Calculations with PBE in VASP gave the formation energy and band gap of 13 crystals that contain cadmium, which are collected in the table below.

```
crystal      structure  formation energy (eV/atom)  band gap (eV)
Zn3Cd3Te5S        Pmmm                     -0.2236          0.000
Cd6SnTe6Se          Cm                     -0.3168          0.000
ZnCd2Pd           Pmm2                     -0.2051          0.000
CdHgPCl           P3m1                     -0.2505          0.000
Cd5SeS4           Immm                     -0.4887          0.000
Sr3Cd            Fm-3m                     -0.0280          0.000
CdCoO3            Pnma                     -0.8354          0.000
In3Cd2Ag3        P-6m2                      0.0284          0.000
Cd2HgTe2Se        Imm2                     -0.3800          0.000
Ba3Cd2Sb4         C2/m                     -0.7742          0.000
Li4Zn3CdP4       P-43m                     -0.5352          1.229
Mg4CdO5             Cm                     -2.2988          1.875
Cs6ZnCdBr10      I-42m                     -1.6166          3.255
```

On the whole, where the band gap was larger, the formation energy was lower. Compared with CdCoO3, Li4Zn3CdP4 had a larger band gap, 1.229 eV against 0.000 eV, and yet a higher formation energy, -0.5352 eV/atom against -0.8354 eV/atom, contrary to the tendency.

Calculations at the PBE level usually yield smaller band gaps than experiment.